## A data brief on single layers that contain iodine: band gap, electron affinity and ionisation energy

The table below gives the band gap, electron affinity and ionisation energy of 13 single layers that contain iodine, calculated with LDA in VASP.

| crystal | band gap (eV) | electron affinity (eV) | ionisation energy (eV) |
|---|---|---|---|
| ZrHfP2I2 | 0.85 | 3.947 | 4.79 |
| CuI | 2.08 | 2.723 | 4.80 |
| ZrHfAs2I2 | 0.81 | 3.997 | 4.81 |
| NbSeI2 | 0.56 | 4.825 | 5.38 |
| NbSI2 | 0.42 | 5.008 | 5.43 |
| HgI2 | 1.88 | 4.312 | 6.19 |
| ZnCd3I8 | 2.16 | 4.099 | 6.26 |
| Cd2I3Cl | 2.10 | 4.256 | 6.35 |
| CdI2 | 2.33 | 4.033 | 6.36 |
| PbI2 | 2.37 | 4.006 | 6.38 |
| MgI2 | 3.51 | 2.966 | 6.47 |
| Mg4I5Br3 | 3.58 | 2.938 | 6.51 |
| PbIBr | 2.23 | 4.303 | 6.53 |

On the whole, the band gap and the ionisation energy rise together: a larger band gap mostly goes with a higher ionisation energy. The trend does not hold for ZrHfP2I2 and NbSI2. Although ZrHfP2I2 has a larger band gap (0.85 eV versus 0.42 eV), its ionisation energy is lower, at 4.79 eV compared with 5.43 eV. The same kind of exception appears for CuI and NbSeI2. Of the two, CuI has the larger band gap, 2.08 eV against 0.56 eV, but its ionisation energy is lower: 4.80 eV against 5.38 eV for NbSeI2. A similar band gap does not mean a similar ionisation energy. For CuI and Cd2I3Cl, the band gap is 2.08 eV and 2.10 eV, while the ionisation energy is 4.80 eV and 6.35 eV.